Below are change in volume per atom, substitution energy and distance to the site's neighbours of 10 yttrium-doped crystals. We calculated them with UPET 0.3.1 at the PET-MAD-S 1.6 level.

| crystal | crystal structure | defect | change in volume (%) | substitution energy (eV) | mean distance to neighbours (Å) |
|---|---|---|---|---|---|
| LaIn3 | Cu3Au type | Y-doped, cell of 32 atoms | −0.931 | 0.276 | 3.3037 |
| Au | fcc | Y-doped, cell of 27 atoms | 1.512 | −2.719 | 2.9605 |
| KLaSiS4 | P2_1/m | Y-doped, cell of 28 atoms | −0.991 | 0.418 | 2.8050 |
| Ti2AlNi2Sb | R3m | Y-doped, cell of 24 atoms | 3.185 | 0.251 | 2.8410 |
| LuH2 | I4/mmm | Y-doped, −2% biaxial strain in the (001) plane, cell of 24 atoms | 1.008 | −0.034 | 2.1961 |
| ThBiSe | P4/nmm | Y-doped, cell of 24 atoms | −0.096 | −0.504 | 3.2473 |
| TiN | rock salt | Y-doped, cell of 32 atoms | 3.151 | 1.154 | 2.2502 |
| CdO | rock salt | Y-doped, cell of 32 atoms | 0.883 | −6.253 | 2.2996 |
| LaC2 | I4/mmm | Y-doped, cell of 24 atoms | −2.494 | 0.175 | 2.7305 |
| PaN | rock salt | Y-doped, cell of 54 atoms | −0.255 | 0.295 | 2.4795 |

Knowing the substitution energy tells little about the change in volume per atom here. Defect energies are given for atoms exchanged with the pure elements. The defects themselves are neutral.